Calculated volume per atom and density for crystals of space group C2/m that contain oxygen

Below you'll find 14 crystals of space group C2/m that contain oxygen with their volume per atom and density. These are calculated values. The method was SevenNet-l3i5+D3(BJ), run in SevenNet 0.13.0.

| crystal | volume per atom (Å³) | density (g/cm³) |
|---|---|---|
| Bi2Te2O | 26.9 | 8.5 |
| HfZnO3 | 12.5 | 7.8 |
| TaAlO4 | 11.9 | 6.3 |
| ZnSnO3 | 12.5 | 6.2 |
| Ba2LaNbO6 | 16.4 | 6.1 |
| MgHfTiO5 | 12.4 | 5.6 |
| TiGe3O8 | 9.8 | 5.5 |
| LaAlCu2O4 | 13.6 | 5.4 |
| ScGaCu2O4 | 11.9 | 5.4 |
| Sc4GeO8 | 12.1 | 4.0 |
| Ca2Ti2MnO8 | 12.1 | 3.8 |
| MgCdH4O4 | 9.0 | 3.8 |
| Na2CO3 | 11.4 | 2.6 |
| CaMgH4O4 | 9.3 | 2.4 |

Crystals with a higher density mostly have a larger volume per atom as well. It is a tendency, not a strict rule. Compare TaAlO4 with LaAlCu2O4. TaAlO4 has the higher density of the two, 6.3 g/cm³ against 5.4 g/cm³. Its volume per atom is still smaller, 11.9 Å³ against 13.6 Å³.

TiGe3O8 and Ca2Ti2MnO8 form a further exception. TiGe3O8 has 5.5 g/cm³ for its density and Ca2Ti2MnO8 has 3.8 g/cm³, so the density of TiGe3O8 is higher. Even so, TiGe3O8 has a volume per atom of 9.8 Å³, which is smaller than the 12.1 Å³ of Ca2Ti2MnO8. The density of a crystal is its mean atomic mass divided by its volume per atom. With u and Å³ as units, the ratio times 1.6605 is in g/cm³. The density ranges from 2.4 g/cm³ for CaMgH4O4 to 8.5 g/cm³ for Bi2Te2O.